The table below lists the net spin moments per atom of 11 crystals of three elements, as I calculated them with LDA in PySCF 2.15.1. The structures used here were relaxed beforehand with rev-vdW-DF2. No calculation was needed for the mean atomic mass, since the formula fixes it.

```
crystal	structure	net moment per atom (μB)	mean atomic mass (u)
ReWS4	P-6m2	0.00	83
ReMoSe4	P-6m2	0.00	100
ReWSe4	P-6m2	0.00	114
MoSn2S6	C2/m	0.04	58
Zn2CrSe4	P-42m	0.29	71
FeNiSe2	P-4m2	0.41	68
MnSnCl6	R3	0.62	48
VReSe4	P-6m2	0.11	92
ReWTe4	P-6m2	0.00	147
MnCdCl4	P2/m	0.83	52
ReMoS4	P-6m2	0.00	68
```

The net spin moment per atom and the mean atomic mass tend to move in opposite directions, with some exceptions. One deviation concerns VReSe4 and ReMoS4: with 0.11 μB against 0.00 μB, VReSe4 has the larger net spin moment per atom, yet its mean atomic mass, 92 u, is higher than the 68 u of ReMoS4. A mean net spin moment per atom of 0.02 μB is found for the 6 crystals that contain rhenium, against 0.44 μB for the remaining ones.